Here we look at 11 films that contain aluminium. The table shows their minimum direct gap and mean nearest-neighbour distance. We calculated these values with r2SCAN+D4, using the unnamed plane-wave code.

| crystal | crystal structure | film | minimum direct gap (eV) | mean nearest-neighbour distance (Å) |
|---|---|---|---|---|
| LaAlO3(11-20) | R-3c | 5.4 Å | 4.251 | 1.94 |
| Li3Al2GaO6(010) | C2/m | 12.8 Å | 4.164 | 1.90 |
| AlN(11-20) | wurtzite | 9.4 Å | 3.605 | 1.84 |
| Sr3Al2O6(101) | I4/mmm | 3.7 Å | 3.481 | 1.99 |
| Al2BN3(100) | Cmc2_1 | 8.9 Å | 3.212 | 1.68 |
| AlP(10-10) | wurtzite | 13.4 Å | 2.309 | 2.33 |
| Al2Ga2SiO8(001) | C2/m | 7.5 Å | 2.260 | 1.78 |
| GaAlP2(11-20) | P3m1 | 11.7 Å | 2.093 | 2.33 |
| AlGaAsP(010) | Cm | 11.8 Å | 1.889 | 2.36 |
| AlGaIn2P4(010) | Cm | 10.1 Å | 1.731 | 2.39 |
| GaAlAs2(11-20) | P3m1 | 16.0 Å | 1.676 | 2.43 |

Now compare the minimum direct gap with the mean nearest-neighbour distance. Crystals with a larger minimum direct gap mostly have a smaller mean nearest-neighbour distance. This is a tendency, not a strict rule. The trend has exceptions, and LaAlO3(11-20) and Al2BN3(100) are one example. LaAlO3(11-20) has a larger minimum direct gap than Al2BN3(100) (4.251 eV versus 3.212 eV). Still, the mean nearest-neighbour distance of LaAlO3(11-20) is larger (1.94 Å versus 1.68 Å). Some crystals contain phosphorus. There are 4 of them. On average, their minimum direct gap is 2.006 eV. For the others, the average is 3.236 eV. Let us start with the minimum direct gap. LaAlO3(11-20) has the largest minimum direct gap in the table, at 4.251 eV. GaAlAs2(11-20) has the smallest, at 1.676 eV.